Below are the mean nearest-neighbour distance and maximum zone-centre phonon frequency without LO shift for 18 crystals of space group Pm. I computed every value with PET-OMat-S in UPET 0.3.1.

<table>
<tr><th>crystal</th><th>mean nearest-neighbour distance (Å)</th><th>max. phonon at Γ, no LO shift (cm⁻¹)</th></tr>
<tr><td>Zn6Te3Se2S</td><td>2.495</td><td>268.7</td></tr>
<tr><td>MnAl5Co2AuPt</td><td>2.529</td><td>358.9</td></tr>
<tr><td>V3Ni4Si</td><td>2.439</td><td>360.7</td></tr>
<tr><td>Mo2SiGe3</td><td>2.586</td><td>369.3</td></tr>
<tr><td>Al4Sb2AsP</td><td>2.488</td><td>388.9</td></tr>
<tr><td>CoPd3Pt2Si3</td><td>2.411</td><td>395.8</td></tr>
<tr><td>Ni5Pt2IrSi8</td><td>2.322</td><td>418.2</td></tr>
<tr><td>Ni4Pt4Si5Ge3</td><td>2.378</td><td>422.1</td></tr>
<tr><td>Ti3CoSi3Ge</td><td>2.463</td><td>446.6</td></tr>
<tr><td>HfV3Si3Ge</td><td>2.482</td><td>460.7</td></tr>
<tr><td>GaB3Sb2AsP</td><td>2.153</td><td>618.9</td></tr>
<tr><td>TaNbN2</td><td>2.085</td><td>662.4</td></tr>
<tr><td>Y3Al3In2N8</td><td>2.025</td><td>688.7</td></tr>
<tr><td>NbVRu2O8</td><td>1.959</td><td>708.1</td></tr>
<tr><td>GeSn2N4</td><td>1.957</td><td>796.2</td></tr>
<tr><td>Hf2SiGeO8</td><td>1.917</td><td>840.5</td></tr>
<tr><td>ZrSi7Ge3C5</td><td>2.011</td><td>869.3</td></tr>
<tr><td>Li2SbH2Cl</td><td>2.046</td><td>1886.8</td></tr>
</table>

On the whole the mean nearest-neighbour distance falls as the maximum zone-centre phonon frequency without LO shift rises, with some exceptions. I note HfV3Si3Ge as an exception. Against CoPd3Pt2Si3, it has the higher maximum zone-centre phonon frequency without LO shift (460.7 cm⁻¹ against 395.8 cm⁻¹), while its mean nearest-neighbour distance is larger (2.482 Å against 2.411 Å).